I calculated the density of states near the Fermi level and Fermi velocity of 6 crystals that contain niobium with PBE, using FLEUR, and the values are collected in the table below. The structures themselves come from an earlier relaxation with PBE+D3(BJ). Keep in mind that the mean atomic mass is not a computed result. It is fixed by the composition.

```
crystal,structure,DOS within 0.2 eV of the Fermi level (states/eV per atom),mean Fermi velocity (×10⁵ m/s),mean atomic mass (u)
NbSe2,R3m,0.864,2.6,84
NbBiI,P3m1,1.052,2.8,143
NbPI,P3m1,0.992,3.0,84
NbSbI,P3m1,0.874,3.4,114
NbAsI,P3m1,0.777,3.6,98
NbS2,CdI2 type,0.540,4.9,52
```

There is a loose tendency for crystals with a higher Fermi velocity to have a lower density of states near the Fermi level. One case that goes against this is NbPI and NbSe2: NbPI has the higher Fermi velocity of the two (3.0 ×10⁵ m/s against 2.6 ×10⁵ m/s), yet its density of states near the Fermi level of 0.992 states/eV per atom is higher than the 0.864 states/eV per atom of NbSe2.